The table collects calculated work function and maximum atomic spin moment for 11 films that contain vanadium. The method was PBEsol, and the program SIESTA 5.4.2.

| crystal | crystal structure | film | work function (eV) | max. spin moment of an atom (μB) |
|---|---|---|---|---|
| TiVO4(100) | I-4m2 | 3.7 Å | 4.596 | 0.510 |
| VFe(110) | CsCl type | 8.0 Å | 4.252 | 0.605 |
| TaVN2(11-20) | P-6m2 | 7.1 Å | 3.817 | 1.121 |
| HfVO4(010) | – | 13 Å, O at the surface | 5.001 | 1.131 |
| VO2(001) | Pnma | 16.8 Å | 4.362 | 1.163 |
| V3CoRu2(110) | – | 13 Å, Co at the surface | 3.915 | 1.266 |
| Nb3V2N5(11-20) | – | 7 Å, V at the surface | 3.914 | 1.437 |
| V2Ni3Si4(111) | – | 9 Å, V at the surface | 3.333 | 1.471 |
| ZrVSe4(010) | Pc | 12.6 Å | 5.129 | 1.585 |
| V3CuRu2(110) | – | 13 Å, Cu at the surface | 4.171 | 1.600 |
| TaVO4(010) | Cmmm | 13.3 Å | 4.647 | 1.716 |

The maximum atomic spin moment ranges from 0.510 μB for TiVO4(100) to 1.716 μB for TaVO4(010). Knowing the work function of a crystal in this table tells us little about its maximum atomic spin moment. A similar work function does not mean a similar maximum atomic spin moment. For TiVO4(100) the values are 4.596 eV and 0.510 μB, for TaVO4(010) they are 4.647 eV and 1.716 μB.